# Table: surface energy and mean nearest-neighbour distance for films with (001) faces

This table holds the surface energy and mean nearest-neighbour distance for 15 films with (001) faces. None of it is measured: the numbers were computed with PET-OMat-S, using UPET.

\begin{tabular}{lrrrr}
\hline
crystal & crystal structure & film & surface energy (J/m²) & mean nearest-neighbour distance (Å) \\
\hline
TiO2(001) & C2/m & 18.8 Å & 0.4 & 1.8657 \\
NiS(001) & rock salt & 4.7 Å & 0.2 & 2.1822 \\
GaW4S8(001) & F-43m & 4.9 Å & 0.4 & 2.3589 \\
Fe(001) & Fd-3m & 7.7 Å & 2.6 & 2.3658 \\
MnFeGe2(001) & P2\_1 & 4.7 Å & 1.0 & 2.3862 \\
TiSi2(001) & Cmcm & 12.5 Å & 1.6 & 2.4836 \\
Ga2Co(001) & P4/mmm & 22.8 Å & 1.0 & 2.4959 \\
Mn(001) & fcc & 10.5 Å & 2.5 & 2.5096 \\
In2Ni3Bi2(001) & C2/m & 10.2 Å & 0.7 & 2.5977 \\
PdTe2(001) & Pa-3 & 16.7 Å & 0.2 & 2.7396 \\
CdSe(001) & rock salt & 11.5 Å & 0.2 & 2.7826 \\
Au2Pd(001) & Cmcm & 8.2 Å & 1.1 & 2.8397 \\
Li3Mg2(001) & C2/m & 8.9 Å & 0.7 & 2.8693 \\
ZrTe(001) & Pnma & 3.5 Å & 0.9 & 2.9207 \\
LuBi(001) & rock salt & 15.3 Å & 0.4 & 3.0786 \\
\hline
\end{tabular}

Knowing the surface energy of a crystal here does not tell you much about its mean nearest-neighbour distance.